## Crystals of four elements: calculated effective hole mass and bulk modulus

Using the unnamed code at the PBEsol level, we calculated the effective hole mass and bulk modulus of 16 crystals of four elements. The results are tabulated below.

| crystal | structure | hole mass (mₑ) | bulk modulus (GPa) |
|---|---|---|---|
| Al3Ga2InSb6 | Pm | 0.10 | 51.0 |
| Cs2GePbCl6 | Fm-3m | 0.12 | 27.7 |
| MgCd2Hg3S6 | Cm | 0.15 | 60.0 |
| Zn5CdTe3Se3 | P31m | 0.20 | 54.5 |
| Zn6Te3Se2S | P31m | 0.21 | 57.2 |
| Zn2CdHgS4 | Pm | 0.26 | 67.3 |
| Sr2Ca2As2O | Imm2 | 0.31 | 52.8 |
| Ti2SnPbO6 | P4/mmm | 0.39 | 190.9 |
| MgCdSeS | Cm | 0.43 | 53.6 |
| Sc2AgAuO4 | P-6m2 | 0.54 | 143.6 |
| AlGaP2S8 | C2 | 0.69 | 23.1 |
| Sc2AlInO6 | R3 | 1.63 | 189.8 |
| ScGa2InO6 | P-3m1 | 2.22 | 191.0 |
| YTaSi2O8 | I-4m2 | 2.42 | 215.4 |
| AlGaIn2O6 | Cm | 2.55 | 164.2 |
| TiZn2GeO6 | R3 | 2.72 | 206.3 |

The effective hole mass and the bulk modulus broadly move together: crystals with a larger effective hole mass mostly show a higher bulk modulus. AlGaP2S8 and MgCd2Hg3S6 go against this tendency. AlGaP2S8 has the larger effective hole mass (0.69 mₑ against 0.15 mₑ), yet its bulk modulus is lower (23.1 GPa against 60.0 GPa). The mean bulk modulus is 169.2 GPa among the 8 crystals that contain oxygen and 49.3 GPa among the rest.